The density of states near the Fermi level, distance to the site's neighbours and substitution energy of boron-doped crystals

For 15 boron-doped crystals we list here the density of states near the Fermi level, distance to the site's neighbours and substitution energy, which were obtained from calculations with r2SCAN, carried out in VASP 6.6.1.

| crystal | crystal structure | defect | DOS within 0.4 eV of the Fermi level (states/eV per atom) | mean distance to neighbours (Å) | substitution energy (eV) |
|---|---|---|---|---|---|
| TiN | rock salt | B-doped, cell of 32 atoms | 0.40 | 2.1274 | 2.6 |
| ZrHfAl4C5 | R3m | B-doped, cell of 33 atoms | 0.20 | 2.0742 | 2.6 |
| MoSiC2 | P3m1 | B-doped, cell of 32 atoms | 0.40 | 1.7720 | 2.1 |
| TiC | rock salt | B-doped, cell of 32 atoms | 0.16 | 2.2104 | 1.4 |
| Ti8C5 | R-3m | B-doped, cell of 26 atoms | 0.51 | 2.2196 | 1.4 |
| WSiC2 | P3m1 | B-doped, cell of 32 atoms | 0.26 | 1.9633 | 1.2 |
| Ti4CN3 | R-3m | B-doped, cell of 32 atoms | 0.36 | 2.1569 | 1.1 |
| Nb4CoP | P4/mcc | B-doped, cell of 24 atoms | 0.82 | 2.5317 | 1.1 |
| LaC2 | I4/mmm | B-doped, cell of 24 atoms | 0.31 | 1.4003 | 0.9 |
| TaNb5C6 | R32 | B-doped, cell of 24 atoms | 0.40 | 2.2086 | 0.6 |
| YC2 | I4/mmm | B-doped, cell of 24 atoms | 0.25 | 1.3976 | 0.5 |
| TiNb3Al2C2 | P3m1 | B-doped, cell of 32 atoms | 0.33 | 2.1959 | 0.5 |
| Si5Sn | P3m1 | B-doped, cell of 36 atoms | 0.06 | 2.2447 | 0.1 |
| Hf2SiC | Imm2 | B-doped, cell of 32 atoms | 0.63 | 2.0758 | -0.5 |
| Si2GeC | Pmm2 | B-doped, cell of 32 atoms | 0.11 | 2.0378 | -0.7 |

The density of states near the Fermi level and the distance to the site's neighbours of these crystals do not appear to be related in any clear way. Among the 3 crystals that contain niobium, the distance to the site's neighbours is 2.3121 Å on average, while the remaining crystals give a mean of 1.9733 Å. Among these crystals the distance to the site's neighbours is largest for B-doped Nb4CoP, at 2.5317 Å, and smallest for B-doped YC2, at 1.3976 Å.

The defects considered here are neutral, and their energies refer to atoms exchanged with the pure elements.